### Crystals that contain indium: elastic constant C33 and volume per atom

The elastic constant C33 and volume per atom given here for 19 crystals that contain indium are calculated values, obtained with PBE in the unnamed code.

```
crystal       structure  C33 (GPa)  volume per atom (Å³)
In2Ag2IBr2Cl       P4mm       2.12                37.580
In4Ag            I4/mmm      48.72                25.026
InBSbAs             R3m      51.42                21.811
GaInSb2           P-4m2      62.47                33.194
InAlSb2           P-4m2      63.63                33.106
GaIn2Sb2P          P3m1      90.38                30.892
Al3GaIn2As6        P3m1     126.54                25.451
Ga2InAs2N          P3m1     142.69                21.326
AlInP2             P3m1     145.62                23.512
InNi2Ag          P4/mmm     156.89                14.841
ScInO3             R-3c     171.64                12.682
AlInPt5          P4/mmm     217.62                16.682
AlInCdO4            R3m     265.44                12.656
AlGaIn2O6         P-6m2     274.57                11.610
InFe2Co4Sb         R-3m     276.15                13.482
Al3GaIn2N6         P3m1     327.65                12.550
YAlInN3            P3m1     361.51                12.093
Ga3In2N5           R-3m     401.24                11.036
InB3N4             P3m1     574.20                 8.064
```

With 37.580 Å³, the volume per atom of In2Ag2IBr2Cl is the largest in the table. That of InB3N4, 8.064 Å³, is the smallest. A general tendency is observed for the volume per atom to fall as the elastic constant C33 rises. The tendency is not followed by InAlSb2 and In4Ag. Although the elastic constant C33 of InAlSb2 is higher (63.63 GPa against 48.72 GPa), its volume per atom is larger than that of In4Ag (33.106 Å³ against 25.026 Å³). Crystals that contain nitrogen, 5 in number, average 13.014 Å³ in volume per atom, while the remaining crystals average 22.323 Å³.

Slightly too low densities are usually obtained with PBE, since the volumes it gives are slightly larger than measured ones.